Here are the calculated change in volume per atom, distance to the site's neighbours and density of states near the Fermi level of 14 point defects in crystals that contain vanadium. Method: r2SCAN+rVV10, run in the unnamed code.

```
crystal    crystal structure                      defect  change in volume (%)  mean distance to neighbours (Å)  DOS within 0.4 eV of the Fermi level (states/eV per atom)
VO2                     Pnma  Fe-doped, cell of 24 atoms                  1.28                           1.9788                                                       0.45
VMoN2               P6_3/mmc   W-doped, cell of 32 atoms                  1.14                           2.0812                                                       0.29
Ti3VAl2C2               P3m1  Hf-doped, cell of 32 atoms                  1.29                           2.2006                                                       0.41
V2AuPdS4               P-3m1  Mn-doped, cell of 32 atoms                 -0.78                           2.2887                                                       0.40
VB2                   P6/mmm  Ti-doped, cell of 24 atoms                  1.16                           2.3072                                                       0.36
VWS4                   P-6m2                    6.25% Br                  0.53                           2.5655                                                       0.29
V7Co                   Im-3m  Ti-doped, cell of 32 atoms                  0.81                           2.5869                                                       1.26
VReMo2Te8               Pmm2                    12.5% Br                 -1.08                           2.6427                                                       0.34
V3Ir                   Pm-3n                      25% Pt                  0.43                           2.6709                                                       0.83
V3Cu2                 I4/mmm  Ni-doped, cell of 25 atoms                 -0.41                           2.6730                                                       0.75
V3Si                   Pm-3n                    16.7% Cr                 -2.35                           2.6869                                                       1.05
V3Co                   Pm-3n   W-doped, cell of 32 atoms                  0.83                           2.7024                                                       0.99
V2H                     C2/m  Bi-doped, cell of 36 atoms                  4.62                           2.7295                                                       0.56
TaV2             cubic Laves  Nb-doped, cell of 24 atoms                  0.13                           2.9793                                                       1.34
```

W-doped V3Co and Bi-doped V2H match closely in distance to the site's neighbours, at 2.7024 Å and 2.7295 Å. In density of states near the Fermi level they differ clearly, at 0.99 states/eV per atom and 0.56 states/eV per atom. In most cases, the crystal with the larger distance to the site's neighbours also has the higher density of states near the Fermi level. Not all crystals follow this. VWS4 with 6.25% Br has a larger distance to the site's neighbours than Fe-doped VO2, 2.5655 Å against 1.9788 Å. Its density of states near the Fermi level, 0.29 states/eV per atom, is still lower than the 0.45 states/eV per atom of Fe-doped VO2.